## Calculated band gap and formation energy for crystals of space group I4/m

For 13 crystals of space group I4/m, the table gives the band gap and formation energy as calculated with r2SCAN in the unnamed plane-wave code.

| crystal | band gap (eV) | formation energy (eV/atom) |
|---|---|---|
| VPt4 | 0.0 | -0.389 |
| ThZn4C4 | 0.0 | 0.656 |
| Pt4W | 0.0 | -0.277 |
| Ca2TiRuO6 | 0.0 | -2.734 |
| Sr2MgReS6 | 0.0 | -1.280 |
| CdPb4Te5 | 0.3 | -0.479 |
| Ca2TiPtO6 | 1.3 | -2.568 |
| LaTaPb2O6 | 2.0 | -2.469 |
| Ba4CdO5 | 2.7 | -2.397 |
| Sr2ZrTiO6 | 3.1 | -3.514 |
| Mg4CdO5 | 3.1 | -2.560 |
| Sr2TiSnO6 | 3.6 | -2.964 |
| Ca2ZrSnO6 | 4.9 | -2.993 |

Averaged over the 8 crystals that contain oxygen, the band gap is 2.6 eV, compared with 0.1 eV for the rest. In most cases, a crystal with a higher formation energy has a smaller band gap. Ba4CdO5 goes against this tendency. Its formation energy is higher than that of Ca2TiRuO6 (-2.397 eV/atom against -2.734 eV/atom), yet its band gap, 2.7 eV, is larger than the 0.0 eV of Ca2TiRuO6.